# Calculated density of states near the Fermi level and work function of films with (010) faces

The table below lists the density of states near the Fermi level and work function of 15 films with (010) faces, all calculated with LDA in Quantum ESPRESSO 7.5. The crystal structures had been relaxed with PBEsol before these calculations.

```
crystal          crystal structure                     film  DOS within 0.2 eV of the Fermi level (states/eV per atom)  work function (eV)
Ni2PtIrSi4(010)                  –  12 Å, Ir at the surface                                                       0.36                5.09
TaNb2CN2(010)                 Imm2                    8.8 Å                                                       0.44                3.58
AlBAsN(010)                     Cm                    3.9 Å                                                       0.44                4.46
TiAl2(010)                       –  12 Å, Al at the surface                                                       0.47                4.45
NiPtSi2(010)                     –  12 Å, Pt at the surface                                                       0.49                5.00
Mo2C(010)                     Pbcn                   12.0 Å                                                       0.62                4.46
TiSi(010)                     Cmmm                   10.3 Å                                                       0.73                3.92
Ti2SiGe(010)                     –   7 Å, Ge at the surface                                                       0.76                4.24
Ti2Al3Ir(010)                    –  12 Å, Ir at the surface                                                       0.77                4.43
HfTiGe2(010)                  Amm2                    7.6 Å                                                       0.78                4.12
NbPt2(010)                    Immm                    9.9 Å                                                       0.83                5.02
TaNbAsP(010)                  Imm2                    5.1 Å                                                       0.91                4.73
ZrSi(010)                     Cmcm                    9.9 Å                                                       0.94                3.48
TaW2Mo(010)                   Cmm2                    4.5 Å                                                       1.01                4.85
FeNiPd(010)                   Imm2                    3.5 Å                                                       1.42                4.97
```

The density of states near the Fermi level ranges from 0.36 states/eV per atom for Ni2PtIrSi4(010) to 1.42 states/eV per atom for FeNiPd(010). The work function and the density of states near the Fermi level do not appear to be related in any systematic way here. NbPt2(010) and FeNiPd(010) have almost the same work function (5.02 eV and 4.97 eV) but a clearly different density of states near the Fermi level: 0.83 states/eV per atom against 1.42 states/eV per atom.